**Worked example: band gaps of crystals that contain aluminium**

The following table contains calculated values of band gaps for 8 crystals that contain aluminium. The calculations were carried out in GPAW with LDA. Before these calculations, the crystal structures had been relaxed with PBE. It should be kept in mind that the mean atomic mass follows from the formula and is not a result of the calculations.

```
crystal,structure,band gap (eV),mean atomic mass (u)
Al2AgSn2Sb,P-6m2,0.0,86.8
LuAl2,cubic Laves,0.0,76.3
Zr2MnAl,Heusler,0.0,66.1
AlGa5P6,P3m1,1.2,46.8
AlGaWO6,P-42_1m,1.2,41.8
Al8SbP7,Cm,0.7,34.7
Al2Ge2O7,C2/c,3.3,28.3
Li3AlMo2As2O14,P-1,2.7,27.9
```

In general, the mean atomic mass tends to be lower where the band gap is larger. This is a tendency, not a strict rule. The trend does not hold everywhere. Compared with Al8SbP7, AlGa5P6 has a larger band gap (1.2 eV against 0.7 eV), but its mean atomic mass is higher (46.8 u against 34.7 u). The 3 crystals that contain oxygen have a mean band gap of 2.4 eV. For the others, a mean of 0.4 eV is found. Some of the crystals considered here exist only on paper, and calculations of this kind cannot show whether all of them can be made.